Crystals of space group I-43d: calculated elastic constant C11, maximum zone-centre phonon frequency without LO shift, lattice parameter a and minimum optical phonon frequency

We calculated the elastic constant C11, maximum zone-centre phonon frequency without LO shift, lattice parameter a and minimum optical phonon frequency for 8 crystals of space group I-43d and collected the results in the table below. The method was PET-OMat-S, and the program was UPET 0.3.1.

```
crystal,C11 (GPa),"max. phonon at Γ, no LO shift (cm⁻¹)",a (Å),min. optical phonon at Γ (cm⁻¹)
Hf3P4,219,319.60,7.83,63.1
Si3Sb4,48,331.59,9.18,47.7
Sr4As3,71,143.68,9.52,57.2
Sr4P3,79,215.70,9.29,62.8
Sr4Sn3,62,118.05,10.11,45.8
Sr4Pb3,53,109.86,10.25,26.0
Hf3As4,199,197.65,8.14,53.4
Sn3N4,114,681.36,7.53,79.7
```

Next we compared the minimum optical phonon frequency with the elastic constant C11. Crystals with a higher minimum optical phonon frequency mostly had a higher elastic constant C11 as well, though not in every case. The trend did not hold for every pair. Sr4P3 had the higher minimum optical phonon frequency (62.8 cm⁻¹ against 53.4 cm⁻¹), yet its elastic constant C11 (79 GPa) was lower than that of Hf3As4 (199 GPa). Looking down the elastic constant C11 column, we found the largest value for Hf3P4 (219 GPa) and the smallest for Si3Sb4 (48 GPa). With a minimum optical phonon frequency of 63.1 cm⁻¹, Hf3P4 was almost level with Sr4P3 at 62.8 cm⁻¹. The elastic constant C11, however, was 219 GPa for Hf3P4 and 79 GPa for Sr4P3.